Gap between filled and empty levels, maximum shift of a host atom and defect formation energy for a set of point defects in crystals that contain carbon

Below are calculated values of the gap between filled and empty levels, maximum shift of a host atom and defect formation energy for 8 point defects in crystals that contain carbon. The method is PBE, and the program is VASP.

| crystal | crystal structure | defect | gap between filled and empty levels (eV) | max. shift of a host atom (Å) | defect formation energy (eV) |
|---|---|---|---|---|---|
| Na2CO3 | C2/m | O vacancy (site 1 of 2), cell of 35 atoms | 2.934 | 0.43 | 4.5 |
| Si3Sn2C5 | Cm | Si-on-Sn antisite (site 1 of 2), cell of 30 atoms | 1.214 | 0.23 | -2.1 |
| Zn3CS | R32 | C interstitial, cell of 31 atoms | 0.642 | 1.57 | 1.6 |
| Si4SnC5 | R3m | Sn interstitial, cell of 31 atoms | 0.637 | 1.49 | 9.1 |
| SiC | R3m | Si vacancy (site 4 of 5), cell of 39 atoms | 0.444 | 0.31 | 6.3 |
| TiSiC2 | P3m1 | C interstitial, cell of 37 atoms | 0.307 | 0.50 | 1.9 |
| BaCd2SeC | P3m1 | Se-on-Cd antisite (7-fold site), −1% biaxial strain in the (0001) plane, cell of 30 atoms | 0.034 | 0.94 | 0.3 |
| Si4PbC5 | R3m | C vacancy (site 2 of 5), cell of 29 atoms | 0.000 | 0.26 | 2.7 |

Of all crystals in the table, the Sn interstitial in Si4SnC5 has the highest defect formation energy, at 9.1 eV. The lowest defect formation energy belongs to the Si-on-Sn antisite in Si3Sn2C5, at -2.1 eV. The maximum shift of a host atom does not follow the defect formation energy in any clear way in this table.